### Crystals that contain phosphorus, computed volume per atom and formation energy

The table below lists the volume per atom and formation energy of 13 crystals that contain phosphorus, calculated with MS0 in VASP.

\begin{tabular}{lrr}
\hline
crystal & volume per atom (Å³) & formation energy (eV/atom) \\
\hline
ZrPbPI (R3m) & 30.3 & -0.498 \\
SrZrPI (R3m) & 27.8 & -1.105 \\
In7As3P4 (R3m) & 27.1 & -0.248 \\
In3AsP2 (Imm2) & 26.8 & -0.249 \\
CaZrPI (R3m) & 25.9 & -1.106 \\
SiSnPb2P4 (I-4) & 25.3 & 0.119 \\
Ga2In2AsP3 (R3m) & 23.8 & -0.301 \\
Al3AsP2 (Imm2) & 21.4 & -0.753 \\
Nb6As5P (P-62m) & 17.0 & -0.766 \\
Ta6As5P (P-62m) & 16.8 & -0.595 \\
Mo6As5P (P-62m) & 15.6 & -0.294 \\
Mo3As2P (R32) & 15.3 & -0.332 \\
P2SeO2 (I4/mmm) & 12.6 & -0.130 \\
\hline
\end{tabular}

The largest volume per atom in the table belongs to ZrPbPI, at 30.3 Å³. The smallest belongs to P2SeO2, at 12.6 Å³. For these crystals, knowing the formation energy gives little indication of the volume per atom. For the 3 entries that contain zirconium, the volume per atom averages 28.0 Å³. The remaining entries average 20.2 Å³.